Listed here are 11 crystals that contain platinum with their volume per atom and maximum zone-centre phonon frequency without LO shift, as calculated with MEAM in LAMMPS.

| crystal | structure | volume per atom (Å³) | max. phonon at Γ, no LO shift (cm⁻¹) |
|---|---|---|---|
| NiPt | P4/mmm | 12.994 | 240.43 |
| FePt | P4/mmm | 13.149 | 223.64 |
| Ni3Pt5 | Cmm2 | 13.625 | 227.67 |
| CuPt | R-3m | 13.818 | 169.52 |
| V8Pt | I4/mmm | 14.008 | 271.90 |
| VPt | Pmma | 14.040 | 334.49 |
| NiPt7 | P2/m | 14.592 | 206.28 |
| PtMo | Pmma | 14.806 | 338.28 |
| PtMo | WC type | 15.055 | 352.17 |
| Al3Pt2 | P-3m1 | 16.232 | 456.51 |
| Al2Pt | antifluorite | 17.620 | 400.26 |

A larger volume per atom mostly goes with a higher maximum zone-centre phonon frequency without LO shift in this table. Compare CuPt and NiPt. Although the volume per atom of CuPt (13.818 Å³) is larger than that of NiPt (12.994 Å³), the maximum zone-centre phonon frequency without LO shift of CuPt (169.52 cm⁻¹) is lower than that of NiPt (240.43 cm⁻¹). The 3 crystals that contain nickel have a mean maximum zone-centre phonon frequency without LO shift of 224.79 cm⁻¹. The others average 318.35 cm⁻¹.